### Gap between filled and empty levels and maximum atomic spin moment of point defects in crystals that contain oxygen: calculated values

The table lists the gap between filled and empty levels and maximum atomic spin moment of 15 point defects in crystals that contain oxygen. I calculated all values with PBE in VASP. For the structures, I used the result of a relaxation with r2SCAN done before these runs.

\begin{tabular}{lrrrr}
\hline
crystal & crystal structure & defect & gap between filled and empty levels (eV) & max. spin moment of an atom (μB) \\
\hline
Si3GeO8 & C2 & Sb-doped, cell of 48 atoms & 0.699 & 0.218 \\
BiAsO4 & P2\_1/c & H interstitial, cell of 25 atoms & 0.664 & 0.224 \\
ZrHfO4 & I4\_1/a & 12.5\% N & 0.583 & 0.518 \\
TaNb2VO10 & Amm2 & 25\% Ti & 0.439 & 0.210 \\
Ta2O5 & C2/m & 5\% N & 0.315 & 0.503 \\
ScInSi2O7 & C2 & In interstitial, cell of 34 atoms & 0.246 & 0.170 \\
ScAlO3 & R3c & 25\% Pb & 0.094 & 0.246 \\
LuYTa2O8 & C2 & far pair of N dopants, cell of 24 atoms & 0.024 & 0.469 \\
Zn2CdO3 & P6\_3mc & P-doped, cell of 36 atoms & 0.000 & 0.280 \\
KNa2AsO4 & I-42m & Sn-doped, cell of 32 atoms & 0.000 & 0.164 \\
ZrGeO4 & P4/nbm & Bi-doped, cell of 24 atoms & 0.000 & 0.183 \\
NaLiNb2O6 & R3 & Li vacancy, cell of 39 atoms & 0.000 & 0.077 \\
Sr2ZnMoO6 & I4/m & Sr vacancy, cell of 29 atoms & 0.000 & 0.026 \\
AlGa3O6 & R3 & Al vacancy, cell of 39 atoms & 0.000 & 0.424 \\
SiGeSn2O8 & P2 & Sn vacancy (site 1 of 2), cell of 47 atoms & 0.000 & 0.548 \\
\hline
\end{tabular}

I see no clear connection between the gap between filled and empty levels and the maximum atomic spin moment of these crystals. The largest maximum atomic spin moment in the table belongs to the Sn vacancy in SiGeSn2O8 (0.548 μB), the smallest to the Sr vacancy in Sr2ZnMoO6 (0.026 μB).